Listed below are the elastic constant C44 and elastic constant C11 of 13 crystals of space group P4/mmm. The values were calculated with VASP at the LDA level. The values of the mean atomic mass are derived from the composition alone and are not results of the calculations.

```
crystal    C44 (GPa)  C11 (GPa)  mean atomic mass (u)
TlAg               4       74.7                   156
Li5ScTeN2         21      105.8                    26
Cd2SeS            32      130.8                    84
Zn2SeS            48      157.4                    60
Ca2ZrPbO6         49      253.6                    47
Sr2ZrPbO6         62      261.8                    57
BaScO2F           65      281.4                    47
Ba2ZrPbO6         76      267.3                    67
Al5AgWMo          95      257.1                    65
Al2CoIr          144      374.9                    76
Fe2CoNi          168      421.6                    57
FeCo2Ni          184      320.5                    58
TiTaCo6          187      397.7                    73
```

A higher elastic constant C44 is generally accompanied by a higher elastic constant C11, although the trend is not strict. An exception is provided by Al5AgWMo and BaScO2F: Al5AgWMo has the higher elastic constant C44 (95 GPa against 65 GPa), yet its elastic constant C11 is lower (257.1 GPa against 281.4 GPa).

The highest elastic constant C44 is found for TiTaCo6 (187 GPa), the lowest for TlAg (4 GPa). The series Ca2ZrPbO6 49 GPa, Sr2ZrPbO6 62 GPa, Ba2ZrPbO6 76 GPa shows the elastic constant C44 growing at each step as one element is replaced by the next heavier member of its group. For the 4 crystals that contain cobalt, the elastic constant C44 averages 171 GPa, against 50 GPa for all other entries.